Scope: 8 point defects in crystals that contain antimony. Quantities: change in volume per atom and distance to the site's neighbours. Method: r2SCAN, run in the unnamed plane-wave code.

| crystal | crystal structure | defect | change in volume (%) | mean distance to neighbours (Å) |
|---|---|---|---|---|
| Sr3Si2Sb4 | C2/c | Se-doped, cell of 36 atoms | -1.4 | 2.4090 |
| AlGa2SbAs2 | P3m1 | 12.5% Zn | -0.7 | 2.5314 |
| GaSb | zinc blende | 3.7% Ag | 0.1 | 2.6777 |
| BaZnPdSb2 | P4/nmm | Pb-doped, cell of 30 atoms | 0.3 | 2.8270 |
| In4CdSb4S | R3m | Te-doped, cell of 30 atoms | 0.9 | 2.9260 |
| AlGaIn3Sb5 | R3m | Pb-doped, cell of 40 atoms | 1.0 | 2.9358 |
| Zn2Sn2Sb3As | C2 | Te-doped, cell of 32 atoms | 1.1 | 2.8489 |
| Ga3Sb2P | Imm2 | 11.1% Te | 1.9 | 2.7108 |

Ga3Sb2P with 11.1% Te has the largest change in volume per atom in the table, 1.9 %, and Se-doped Sr3Si2Sb4 the smallest, -1.4 %. Crystals with a larger change in volume per atom mostly have a larger distance to the site's neighbours as well. Ga3Sb2P with 11.1% Te departs from the tendency relative to Te-doped In4CdSb4S: a larger change in volume per atom (1.9 % against 0.9 %) with a smaller distance to the site's neighbours (2.7108 Å against 2.9260 Å).